# Crystals of space group I4/mmm: shear modulus and elastic constant C12

The table below lists 7 crystals of space group I4/mmm with their shear modulus and elastic constant C12. All values were calculated with LDA in the unnamed plane-wave code.

| crystal | shear modulus (GPa) | C12 (GPa) |
|---|---|---|
| WSi2 | 205 | 128.0 |
| WGe2 | 151 | 136.5 |
| Hf4CN2 | 130 | 164.7 |
| AlFe7 | 107 | 78.0 |
| Mg8SiGe2Sn | 43 | 27.1 |
| Hg3TeS2 | 25 | 65.6 |
| KNaGa3 | 15 | 16.1 |

The elastic constant C12 ranges from 16.1 GPa for KNaGa3 up to 164.7 GPa for Hf4CN2. Crystals with a higher elastic constant C12 tend to have a higher shear modulus as well, though not in every case. Not every pair follows this. For Hf4CN2 the elastic constant C12 is 164.7 GPa and the shear modulus is 130 GPa. For WSi2 they are 128.0 GPa and 205 GPa. So the higher elastic constant C12 here comes with the lower shear modulus.